Each row gives the calculated minimum optical phonon frequency and volume per atom of one of 12 crystals that contain scandium (SevenNet-l3i5, SevenNet 0.13.0).

```
crystal    structure  min. optical phonon at Γ (cm⁻¹)  volume per atom (Å³)
ScAlO3           R32                              197                10.339
ScAlN2          P3m1                              189                12.581
CuScO2           R3m                              102                12.972
Sc2CuSiN4      P-6m2                               93                11.433
ScInCdO4         R3m                               58                14.230
YSc6AlN8          Pm                               30                11.655
Sr2ScVO6        I4/m                              −35                12.640
Sc3AlInN5       I4mm                             −182                11.332
ScAlInN3        C2/m                             −183                11.202
Sc2NbPbO6        R32                             −223                13.336
Sc2ZrPbO6      I-42m                             −247                12.867
ScAlIn2O6     P4/mmm                             −272                11.876
```

The minimum optical phonon frequency is highest for ScAlO3, at 197 cm⁻¹, and lowest for ScAlIn2O6, at −272 cm⁻¹. Here volume per atom and minimum optical phonon frequency vary without a clear connection. For the 4 crystals that contain indium, the minimum optical phonon frequency averages −145 cm⁻¹. For the others it averages 13 cm⁻¹.

In the phonon table, negative values mark imaginary frequencies, and any such value means the structure is unstable in this form. Some of these crystals exist only on paper, and calculations like these do not show which of them can be made.